Here you find 6 crystals of four elements. For each of them, the minimum direct gap, effective electron mass and mean nearest-neighbour distance were calculated with PBE in GPAW 26.7.0, and the table shows the results.

| crystal | structure | minimum direct gap (eV) | electron mass (mₑ) | mean nearest-neighbour distance (Å) |
|---|---|---|---|---|
| Lu2AlGaO6 | R3 | 4.039 | 0.379 | 2.00 |
| In2CuSe3Br | P1 | 0.563 | 0.164 | 2.50 |
| Zn2AlCuSe4 | I-42m | 0.823 | 0.097 | 2.45 |
| MgCd2Se2S | Imm2 | 1.200 | 0.133 | 2.55 |
| HfTiSi8C10 | Cm | 1.020 | 0.379 | 1.91 |
| LaYCu2O4 | C2/m | 2.647 | 0.756 | 1.96 |

- The largest mean nearest-neighbour distance in the table belongs to MgCd2Se2S and the smallest mean nearest-neighbour distance to HfTiSi8C10.
- In most cases, the crystals whose effective electron mass is larger are those whose mean nearest-neighbour distance is smaller.
- One exception is In2CuSe3Br, whose effective electron mass of 0.164 mₑ is larger than the 0.097 mₑ of Zn2AlCuSe4, whilst its mean nearest-neighbour distance, 2.50 Å, is larger than 2.45 Å.